Crystals of four elements, mean nearest-neighbour distance and formation energy

Table of mean nearest-neighbour distance and formation energy for 12 crystals of four elements. The calculations were done in VASP 6.6.1 with SOGGA.

```
crystal              mean nearest-neighbour distance (Å)  formation energy (eV/atom)
Zr4Ti4ZnAg3 (I4mm)                                 2.803                     −0.0790
TiMnCo4Sn2 (P4/mmm)                                2.573                     −0.3058
TiMnCo4Sn2 (P4/nmm)                                2.563                     −0.3093
Cu2ZnSnSe4 (I-4)                                   2.410                     −0.3381
AlWSeS3 (Amm2)                                     2.338                     −0.4797
Al4CoNi2Cu (Pmmm)                                  2.470                     −0.5427
Zr6AlSnC2 (Fm-3m)                                  2.432                     −0.6201
Al4CoNi2Ir (Pmmm)                                  2.477                     −0.7054
ZrMo2CN2 (Imm2)                                    2.132                     −0.7059
YSc2InN4 (P4/mmm)                                  2.309                     −1.3741
Sr2ScBiO6 (R-3)                                    2.166                     −2.4921
Zr2SiGeO8 (I-4m2)                                  1.762                     −2.9093
```

The formation energy of Zr4Ti4ZnAg3 is highest in the table at −0.0790 eV/atom, while that of Zr2SiGeO8 is lowest at −2.9093 eV/atom. Roughly speaking, formation energy follows mean nearest-neighbour distance: a larger mean nearest-neighbour distance mostly goes with a higher formation energy. Compare Al4CoNi2Ir with Cu2ZnSnSe4: mean nearest-neighbour distance is 2.477 Å and 2.410 Å, formation energy is −0.7054 eV/atom and −0.3381 eV/atom. So Al4CoNi2Ir has the larger mean nearest-neighbour distance but the lower formation energy. Same story for Zr6AlSnC2 versus AlWSeS3. The mean nearest-neighbour distance of Zr6AlSnC2 is larger, 2.432 Å compared with 2.338 Å, but its formation energy is lower, at −0.6201 eV/atom against −0.4797 eV/atom for AlWSeS3. The 3 crystals that contain titanium have a mean formation energy of −0.2314 eV/atom. For the others the mean is −1.1297 eV/atom. For ZrMo2CN2 and Sr2ScBiO6 the mean nearest-neighbour distance is close, 2.132 Å against 2.166 Å. The formation energy is not: −0.7059 eV/atom against −2.4921 eV/atom.